A table of density, volume per atom and band gap for crystals that contain oxygen

For 11 crystals that contain oxygen, the density, volume per atom and band gap given below were calculated with PBEsol in VASP 6.6.1.

```
crystal            density (g/cm³)  volume per atom (Å³)  band gap (eV)
Zr2HfO6 (P-3m1)                7.8                10.742            3.4
Li2IrMoO6 (R3)                 6.6                 9.941            0.0
Al3In3WO12 (R3)                6.4                10.952            2.8
Ge3SnO8 (P2/m)                 6.4                10.099            1.2
KLaZrBiO6 (F-43m)              6.4                14.987            0.0
W3MoO12 (I4mm)                 6.3                13.936            0.3
ZrSi2PbO8 (Pmmm)               6.2                10.826            0.4
LiNb2AlO6 (Pmm2)               4.6                11.426            0.0
Li5In3O4 (Pm)                  4.3                14.319            0.2
V2O5 (Pbam)                    3.1                13.909            1.2
SnSiO4 (R-3m)                  2.6                22.420            2.8
```

At the top of the volume per atom scale stands SnSiO4 with 22.420 Å³, at the bottom Li2IrMoO6 with 9.941 Å³. Crystals with a higher density tend to have a smaller volume per atom.

Compared with LiNb2AlO6, KLaZrBiO6 has a higher density (6.4 g/cm³ against 4.6 g/cm³) but a larger volume per atom (14.987 Å³ against 11.426 Å³), contrary to the trend. The higher density of KLaZrBiO6 relative to LiNb2AlO6, despite its larger volume per atom, follows from its heavier atoms: the mean atomic mass is 57.42 u for KLaZrBiO6 and 31.57 u for LiNb2AlO6. As density is mean atomic mass divided by volume per atom, the heavier atoms decide the comparison. Band gaps calculated with PBEsol are usually smaller than measured ones.